### A table of mean nearest-neighbour distance, ionisation energy and electron affinity for films with (11-20) faces that contain oxygen

Below are the mean nearest-neighbour distance, ionisation energy and electron affinity of 11 films with (11-20) faces that contain oxygen. They come from PBEsol calculations in the unnamed code.

```
crystal          crystal structure    film  mean nearest-neighbour distance (Å)  ionisation energy (eV)  electron affinity (eV)
CoAgO2(11-20)                 R-3m   5.7 Å                                 1.89                     4.5                    4.41
SrZrO2(11-20)                  R3m   5.4 Å                                 2.06                     2.8                    2.71
MgGaInO4(11-20)                R3m   6.7 Å                                 1.95                     6.1                    4.28
LaLuY2O6(11-20)               P3m1   7.4 Å                                 2.18                     4.3                    1.48
NaTaO3(11-20)                  R3c  11.0 Å                                 1.98                     6.5                    3.51
KClO3(11-20)                   R3m  17.1 Å                                 1.76                     6.4                    1.27
NaMoO2(11-20)                 R-3m   5.6 Å                                 2.05                     2.1                    2.00
MgZn3O4(11-20)                 R3m   6.4 Å                                 1.90                     5.8                    4.08
Mg2ZnO3(11-20)               P-3m1   7.5 Å                                 2.04                     4.7                    3.45
LaAlO3(11-20)                 R-3c   8.0 Å                                 1.96                     6.2                    2.45
TiO2(11-20)                 P6_222   6.7 Å                                 1.81                     6.9                    4.11
```

The ionisation energy largely runs against the mean nearest-neighbour distance. Crystals with a larger mean nearest-neighbour distance mostly show a lower ionisation energy. NaTaO3(11-20) and CoAgO2(11-20) go against this trend. The mean nearest-neighbour distance of NaTaO3(11-20) is larger (1.98 Å against 1.89 Å). Yet its ionisation energy is higher: 6.5 eV against 4.5 eV. LaLuY2O6(11-20) and NaMoO2(11-20) form another counterexample. The mean nearest-neighbour distance of LaLuY2O6(11-20) is larger (2.18 Å against 2.05 Å), while its ionisation energy is higher (4.3 eV against 2.1 eV). For mean nearest-neighbour distance, LaLuY2O6(11-20) stands at the top with 2.18 Å. KClO3(11-20) stands at the bottom with 1.76 Å.